The table below covers 6 crystals of space group Pmm2. For each one it gives the effective hole mass, effective electron mass and volume per atom as I computed them with r2SCAN in VASP.

```json
[
  {"crystal": "MgCdHg2Te4", "hole mass (mₑ)": 0.2, "electron mass (mₑ)": 0.063, "volume per atom (Å³)": 35.0},
  {"crystal": "MgCdTeSe", "hole mass (mₑ)": 0.4, "electron mass (mₑ)": 0.164, "volume per atom (Å³)": 30.9},
  {"crystal": "TaNbSe5", "hole mass (mₑ)": 0.9, "electron mass (mₑ)": 0.933, "volume per atom (Å³)": 33.5},
  {"crystal": "SiGe2SnO8", "hole mass (mₑ)": 1.4, "electron mass (mₑ)": 0.284, "volume per atom (Å³)": 9.7},
  {"crystal": "TaNbO5", "hole mass (mₑ)": 2.0, "electron mass (mₑ)": 0.708, "volume per atom (Å³)": 13.9},
  {"crystal": "CsRb3Na2O6", "hole mass (mₑ)": 5.1, "electron mass (mₑ)": 1.643, "volume per atom (Å³)": 20.5}
]
```

MgCdHg2Te4 has the largest volume per atom in the table at 35.0 Å³, and SiGe2SnO8 has the smallest volume per atom at 9.7 Å³. In general, the volume per atom goes down as the effective hole mass goes up. Where the effective hole mass is larger, the volume per atom tends to be smaller.

One case that doesn't fit is CsRb3Na2O6 compared with SiGe2SnO8. The effective hole mass of CsRb3Na2O6 is 5.1 mₑ and that of SiGe2SnO8 is 1.4 mₑ, but the volume per atom of CsRb3Na2O6 (20.5 Å³) is larger than the 9.7 Å³ of SiGe2SnO8. The 3 crystals that contain oxygen have a mean volume per atom of 14.7 Å³, the others one of 33.1 Å³.